# A look at maximum atomic spin moment, volume per atom and formation energy in crystals of space group I4/mmm that contain oxygen

The table below gathers 15 crystals of space group I4/mmm that contain oxygen and gives their maximum atomic spin moment, volume per atom and formation energy, all calculated with PBEsol in the unnamed plane-wave code.

```
crystal        max. spin moment of an atom (μB)  volume per atom (Å³)  formation energy (eV/atom)
Lu2NiO4                                   1.143                  11.2                       −2.51
Y2NiO4                                    1.140                  11.6                       −2.63
Ca2VO4                                    0.581                  11.6                       −2.88
Ta2AlRuPb4O12                             0.550                  12.4                       −1.96
Ta2FeRuPb4O12                             3.502                  12.7                       −1.75
La2NiO4                                   1.196                  13.0                       −2.68
VPb2O4                                    0.775                  13.3                       −1.65
Sr2CoCu2S2O2                              1.558                  14.9                       −1.40
Eu3In2O5F2                                6.886                  15.4                       −2.47
Ba2CoCu2Se2O2                             1.803                  17.5                       −1.31
Ba2MnCu2Se2O2                             3.556                  17.9                       −1.43
Gd2SbO2                                   6.830                  19.6                       −2.75
Gd2BiO2                                   6.830                  20.2                       −2.73
Ba2Fe2Se2Cl2O                             3.374                  21.2                       −1.41
Ca2Eu2As2O                                6.763                  22.8                       −1.77
```

Broadly speaking, a larger maximum atomic spin moment goes hand in hand with a larger volume per atom in this table. Not every crystal follows suit. Although Eu3In2O5F2 exceeds Ba2Fe2Se2Cl2O in maximum atomic spin moment, with 6.886 μB against 3.374 μB, its volume per atom of 15.4 Å³ is smaller than that of Ba2Fe2Se2Cl2O, which is 21.2 Å³. Although Eu3In2O5F2 and Gd2BiO2 share almost the same maximum atomic spin moment, namely 6.886 μB and 6.830 μB, they differ markedly in volume per atom, with 15.4 Å³ and 20.2 Å³. The 3 crystals in the table that contain nickel have a mean volume per atom of 11.9 Å³, compared with 16.6 Å³ for the rest. Of all the crystals listed, Ca2Eu2As2O has the largest volume per atom, namely 22.8 Å³, and Lu2NiO4 the smallest, namely 11.2 Å³.